### Crystals of four elements, with calculated band gaps

The table below lists band gaps for 6 crystals of four elements, calculated with HSE06 in the unnamed plane-wave code. The structures used were those relaxed previously with PBEsol, a separate method. The column for mean atomic mass is obtained from the formula of each crystal and not from the calculations.

```
crystal	mean atomic mass (u)	band gap (eV)
BaHf2PbO6 (P4/mmm)	79.8	4.76
ScGa2B3N6 (Cm)	25.1	3.78
Y2AgAuO4 (P-6m2)	68.3	3.61
La2BeAs2Te (P-6m2)	94.0	1.76
Y2Sc5GaN8 (P4/mmm)	36.5	1.13
Li2CdCo6Si3 (Cmmm)	47.0	0.00
```

Within this set, the band gap gives no clear indication of the mean atomic mass. The largest band gap in the table is that of BaHf2PbO6, at 4.76 eV, and the smallest is that of Li2CdCo6Si3, at 0.00 eV.